For 9 crystals that contain tellurium, the table gives the band gaps as calculated with r2SCAN in VASP 6.6.1. Structures come from an earlier relaxation with rev-vdW-DF2. Mean atomic masses come from the formulas, not from the calculations.

```
crystal	structure	mean atomic mass (u)	band gap (eV)
Ag2TeO3	Pma2	65.2	1.53
Sn4TeSeS2	Pm	93.2	0.65
WMoTe2SeS	P3m1	107.7	0.62
W2TeS3	P3m1	98.6	0.56
GeBi2Te4	R3m	143.0	0.39
PtMoTeSe3	P3m1	109.3	0.00
InPbTe	R-3m	149.9	0.00
Pt4Te3Se5	P3m1	129.8	0.00
FeSbTe4	P2/m	114.7	0.00
```

In most cases, a crystal with a higher mean atomic mass has a smaller band gap. Not all crystals follow this. GeBi2Te4 has a higher mean atomic mass than PtMoTeSe3 (143.0 u against 109.3 u) but a larger band gap (0.39 eV against 0.00 eV). WMoTe2SeS and PtMoTeSe3 have nearly the same mean atomic mass (107.7 u and 109.3 u) but clearly different band gap: 0.62 eV against 0.00 eV.